Calculated densities of states near the Fermi level for crystals of space group R-3m

In the following table, 10 crystals of space group R-3m are compared by their densities of states near the Fermi level. These values come from calculations with PBE in Quantum ESPRESSO. The mean atomic mass does not come from the calculations, since it is fixed by the chemical formula.

```json
[
  {"crystal": "Zr3NbC4", "DOS within 0.2 eV of the Fermi level (states/eV per atom)": 0.27, "mean atomic mass (u)": 51.83},
  {"crystal": "ZnPb", "DOS within 0.2 eV of the Fermi level (states/eV per atom)": 0.44, "mean atomic mass (u)": 136.29},
  {"crystal": "CoPtSe2", "DOS within 0.2 eV of the Fermi level (states/eV per atom)": 0.84, "mean atomic mass (u)": 102.99},
  {"crystal": "CoAg3", "DOS within 0.2 eV of the Fermi level (states/eV per atom)": 0.75, "mean atomic mass (u)": 95.64},
  {"crystal": "Co2RhIr", "DOS within 0.2 eV of the Fermi level (states/eV per atom)": 1.47, "mean atomic mass (u)": 103.25},
  {"crystal": "Al2AsP", "DOS within 0.2 eV of the Fermi level (states/eV per atom)": 0.33, "mean atomic mass (u)": 39.96},
  {"crystal": "Cu3Pd3Sn2", "DOS within 0.2 eV of the Fermi level (states/eV per atom)": 0.36, "mean atomic mass (u)": 93.41},
  {"crystal": "Al2Cu3Ru3", "DOS within 0.2 eV of the Fermi level (states/eV per atom)": 0.68, "mean atomic mass (u)": 68.48},
  {"crystal": "Hf5CN4", "DOS within 0.2 eV of the Fermi level (states/eV per atom)": 0.31, "mean atomic mass (u)": 96.05},
  {"crystal": "Si3C", "DOS within 0.2 eV of the Fermi level (states/eV per atom)": 0.20, "mean atomic mass (u)": 24.07}
]
```

The highest density of states near the Fermi level is found for Co2RhIr and the lowest for Si3C, with values of 1.47 states/eV per atom and 0.20 states/eV per atom. There is a general tendency for the mean atomic mass and the density of states near the Fermi level to rise together, so a higher mean atomic mass usually comes with a higher density of states near the Fermi level. Hf5CN4 and Al2Cu3Ru3 go against this tendency. Hf5CN4 has the higher mean atomic mass of the two (96.05 u against 68.48 u), but its density of states near the Fermi level (0.31 states/eV per atom) is lower than that of Al2Cu3Ru3 (0.68 states/eV per atom). A mean density of states near the Fermi level of 1.02 states/eV per atom is found for the 3 crystals that contain cobalt, while the other crystals have a mean of 0.37 states/eV per atom.